Crystals that contain silicon and their maximum zone-centre phonon frequency without LO shift and mean nearest-neighbour distance

Here we collect the maximum zone-centre phonon frequency without LO shift and mean nearest-neighbour distance of 11 crystals that contain silicon. The values come from calculations with rigid-ion Morse, run in LAMMPS 22 Jul 2025.

```
crystal	structure	max. phonon at Γ, no LO shift (cm⁻¹)	mean nearest-neighbour distance (Å)
Si2GeO6	C2	1048.9	1.610
ZrSi4GeO12	C2	1060.6	1.620
SnSiO4	P2	994.5	1.688
ZnSiO3	Cm	961.0	1.749
Si2GeSnO8	P2/m	969.4	1.827
Mg4SiSnO8	P3m1	887.6	1.830
BaSr2MgSi2O8	P-3m1	934.7	1.841
ZrSiO4	Cmmm	977.9	1.846
ZnSiO3	R32	920.0	1.853
Ti2SiGeO8	C2/m	941.8	1.865
SiSn3O8	R-3	826.5	1.923
```

The maximum zone-centre phonon frequency without LO shift tends to fall as the mean nearest-neighbour distance rises. When the mean nearest-neighbour distance is larger, the maximum zone-centre phonon frequency without LO shift is mostly lower. An exception is Ti2SiGeO8. Its mean nearest-neighbour distance of 1.865 Å is larger than the 1.830 Å of Mg4SiSnO8. Its maximum zone-centre phonon frequency without LO shift of 941.8 cm⁻¹ is higher than the 887.6 cm⁻¹ of Mg4SiSnO8. This is not the only exception. For ZrSiO4 and ZnSiO3 (Cm), the mean nearest-neighbour distance is 1.846 Å and 1.749 Å, so ZrSiO4 has the larger mean nearest-neighbour distance. The maximum zone-centre phonon frequency without LO shift is 977.9 cm⁻¹ for ZrSiO4 and 961.0 cm⁻¹ for ZnSiO3 (Cm), so the maximum zone-centre phonon frequency without LO shift of ZrSiO4 is higher. We can split the table in two. The 4 crystals that contain germanium average 1005.2 cm⁻¹ in maximum zone-centre phonon frequency without LO shift. The others average 928.9 cm⁻¹. The lowest maximum zone-centre phonon frequency without LO shift belongs to SiSn3O8 (826.5 cm⁻¹). The highest belongs to ZrSi4GeO12 (1060.6 cm⁻¹).